Using Quantum ESPRESSO with PBE, we computed the band gap, surface energy and ionisation energy of 10 films that contain calcium, and the table reports the results.

| crystal | crystal structure | film | band gap (eV) | surface energy (J/m²) | ionisation energy (eV) |
|---|---|---|---|---|---|
| CaCl2(010) | Pnnm | 16.2 Å | 5.258 | 0.2 | 7.869 |
| KCaCO3F(11-20) | P-6m2 | 12.9 Å | 3.964 | 0.4 | 5.716 |
| CaV2O6(010) | C2/m | 5.5 Å | 2.783 | 0.3 | 7.452 |
| CaSe(110) | rock salt | 4.2 Å | 2.535 | 0.6 | 4.953 |
| Ca2Zn2SeS3(11-20) | P3m1 | 10.4 Å | 2.259 | 0.3 | 5.040 |
| CaBe2CS(11-20) | P3m1 | 6.9 Å | 1.954 | 0.6 | 3.499 |
| Ca3Se2S(11-20) | P-6m2 | 6.1 Å | 1.903 | 0.7 | 4.511 |
| Ca4ZnO5(110) | I4/m | 5.3 Å | 1.743 | 1.1 | 3.200 |
| Ca4AsPI2(010) | C2/m | 8.7 Å | 1.383 | 0.6 | 3.871 |
| SrCaTeS(11-20) | R3m | 6.6 Å | 1.299 | 0.7 | 4.041 |

Among these crystals, CaCl2(010) has the largest band gap, 5.258 eV, and SrCaTeS(11-20) the smallest, 1.299 eV. As a rule, though not without exceptions, the crystals with the larger band gaps also show the higher ionisation energies. CaBe2CS(11-20) runs against this trend. Its band gap is larger than that of SrCaTeS(11-20) (1.954 eV against 1.299 eV), yet its ionisation energy is lower (3.499 eV against 4.041 eV).